**Elastic constant C33, maximum zone-centre phonon frequency without LO shift, estimated Vickers hardness and minimum optical phonon frequency of crystals of space group P-4m2**

The 13 crystals of space group P-4m2 in the following table were each treated with LDA in CP2K 2026.2, and the table shows the calculated elastic constant C33, maximum zone-centre phonon frequency without LO shift, estimated Vickers hardness and minimum optical phonon frequency.

\begin{tabular}{lrrrr}
\hline
crystal & C33 (GPa) & max. phonon at Γ, no LO shift (cm⁻¹) & estimated Vickers hardness (GPa) & min. optical phonon at Γ (cm⁻¹) \\
\hline
GaBP2 & 239.2 & 687.5 & 13.36 & 166.65 \\
InBP2 & 199.7 & 649.6 & 7.57 & 42.01 \\
Al2PN & 152.9 & 621.1 & 10.24 & 115.67 \\
Ge3C & 196.2 & 604.1 & 12.07 & 67.29 \\
InBSb2 & 117.4 & 506.2 & 4.83 & 48.84 \\
GeSn2C & 139.5 & 491.5 & 7.55 & 81.68 \\
Si5Sn3 & 118.0 & 440.9 & 7.09 & 65.49 \\
AlInP2 & 112.5 & 421.0 & 6.10 & 99.55 \\
GaAlAs2 & 114.3 & 376.4 & 6.67 & 82.32 \\
InAlSb2 & 75.0 & 316.4 & 4.07 & 50.09 \\
In2SbP & 81.1 & 286.2 & 4.01 & 48.04 \\
In4Sb3P & 72.5 & 280.3 & 3.66 & 35.25 \\
GaInSb2 & 76.4 & 205.3 & 4.04 & 41.28 \\
\hline
\end{tabular}

There is a general tendency for the estimated Vickers hardness to rise with the elastic constant C33: a higher elastic constant C33 mostly goes with a higher estimated Vickers hardness. In2SbP and InAlSb2 go against this tendency. The elastic constant C33 is higher for In2SbP (81.1 GPa) than for InAlSb2 (75.0 GPa), whereas the estimated Vickers hardness of In2SbP, 4.01 GPa, is lower than that of InAlSb2, 4.07 GPa. The highest estimated Vickers hardness here is that of GaBP2, 13.36 GPa, and the lowest is found for In4Sb3P, 3.66 GPa.